## Mean nearest-neighbour distance and formation energy of crystals of space group P6_3/mmc that contain nitrogen

For 8 crystals of space group P6_3/mmc that contain nitrogen, the mean nearest-neighbour distance and formation energy given below were obtained from PET-MAD-S 1.6 calculations performed in UPET.

```
crystal  mean nearest-neighbour distance (Å)  formation energy (eV/atom)
BeReN2                                  1.98                       -0.24
Mo2N                                    2.17                       -0.42
MoN                                     2.16                       -0.51
Ta2N                                    2.23                       -0.81
Ti2InN                                  2.31                       -1.25
Ti2AlN                                  2.26                       -1.31
Ti2GaN                                  2.25                       -1.36
YN                                      2.32                       -1.91
```

The data show a tendency for the mean nearest-neighbour distance to be smaller in crystals whose formation energy is higher. Comparing Ti2InN with Ti2GaN gives a counterexample. The formation energy of Ti2InN (-1.25 eV/atom) exceeds that of Ti2GaN (-1.36 eV/atom), while the mean nearest-neighbour distance of Ti2InN (2.31 Å) is larger than that of Ti2GaN (2.25 Å).

The mean nearest-neighbour distance ranges from 1.98 Å for BeReN2 to 2.32 Å for YN. Along Ti2AlN 2.26 Å, Ti2GaN 2.25 Å, Ti2InN 2.31 Å, where one element descends its group in the periodic table, the mean nearest-neighbour distance shows no uniform direction.